**Table of electron affinity, band gap and surface energy for films with (11-20) faces that contain phosphorus**

For 16 films with (11-20) faces that contain phosphorus, electron affinity, band gap and surface energy as calculated with PBE using the unnamed plane-wave code.

```
crystal	crystal structure	film	electron affinity (eV)	band gap (eV)	surface energy (J/m²)
NaSnP(11-20)	P6_3mc	7.9 Å	2.8	0.958	0.5
GaInAsP(11-20)	R3m	6.2 Å	4.6	0.569	0.6
AlGaPN(11-20)	R3m	7.0 Å	4.1	0.693	0.3
Ga3InP4(11-20)	P3m1	4.0 Å	3.8	1.962	0.5
In4P3N(11-20)	R3m	10.2 Å	4.6	0.531	0.4
BP(11-20)	R-3m	8.1 Å	5.0	0.342	1.9
Al2AsP(11-20)	R3m	9.9 Å	4.6	0.900	0.8
InB3Sb2P2(11-20)	R3m	7.4 Å	4.3	0.606	0.5
AlGa2AsP2(11-20)	P3m1	5.9 Å	4.9	0.474	0.8
K4ZnP2(11-20)	R-3m	5.7 Å	1.6	0.539	0.2
Ga2SbP(11-20)	R3m	8.3 Å	3.9	0.932	0.4
Li4CdP2(11-20)	R-3m	8.7 Å	3.2	1.056	0.5
Ga5As2P3(11-20)	R3m	5.9 Å	4.8	0.447	0.7
Ga5AsP4(11-20)	R3m	7.9 Å	4.0	1.244	0.7
In2PN(11-20)	P3m1	7.8 Å	4.6	0.646	0.4
In2AsP(11-20)	R3m	6.4 Å	4.4	0.642	0.5
```

On the whole, the larger the band gap, the smaller the electron affinity. Against the trend, Al2AsP(11-20) has a larger band gap than K4ZnP2(11-20), 0.900 eV against 0.539 eV, while its electron affinity of 4.6 eV is larger than the 1.6 eV of K4ZnP2(11-20). Ga3InP4(11-20) has the largest band gap (1.962 eV), and BP(11-20) has the smallest band gap (0.342 eV). For In4P3N(11-20) and K4ZnP2(11-20), band gap is nearly equal at 0.531 eV and 0.539 eV, yet electron affinity is 4.6 eV and 1.6 eV.